**Maximum gap near the Fermi level and maximum atomic spin moment of point defects in crystals that contain barium, calculated**

Calculated values of maximum gap near the Fermi level and maximum atomic spin moment follow for 10 point defects in crystals that contain barium. Method: r2SCAN. Program: GPAW 26.7.0.

```
crystal     crystal structure                                      defect  max. gap near the Fermi level (eV)  max. spin moment of an atom (μB)
Ba2SrTi3O9               Amm2                  Fe-doped, cell of 30 atoms                               0.641                               3.3
Ba6Ni5O15                 R32                  Pd-doped, cell of 26 atoms                               0.700                               1.6
BaO2                   I4/mmm                   Y-doped, cell of 24 atoms                               1.770                               0.4
BaTiO3                   Amm2         Ti-on-Ba antisite, cell of 30 atoms                               2.464                               1.1
BaSi6N8                  Imm2                                     6.25% C                               2.500                               0.2
BaH2                     Pnma                   Y-doped, cell of 24 atoms                               2.581                               0.0
BaI2                    P-62m  I vacancy (11-fold site), cell of 26 atoms                               3.129                               0.0
Ba2ZnWO6                Fm-3m                  Ta-doped, cell of 40 atoms                               3.235                               0.1
BaClF                  P4/nmm                   S-doped, cell of 24 atoms                               3.812                               0.5
BaCl2                    Pnma  Cl vacancy (3-fold site), cell of 23 atoms                               4.306                               0.0
```

The maximum gap near the Fermi level of the Cl vacancy in BaCl2 is the largest in the set (4.306 eV). The maximum gap near the Fermi level of Fe-doped Ba2SrTi3O9 is the smallest (0.641 eV). The trend is negative. Crystals whose maximum atomic spin moment is larger usually show a smaller maximum gap near the Fermi level. The trend fails for S-doped BaClF and Y-doped BaH2. Of the two, S-doped BaClF has the larger maximum atomic spin moment, at 0.5 μB against 0.0 μB. Yet its maximum gap near the Fermi level of 3.812 eV is larger than the 2.581 eV of Y-doped BaH2. The 5 crystals that contain oxygen have a mean maximum gap near the Fermi level of 1.762 eV. The others average 3.266 eV.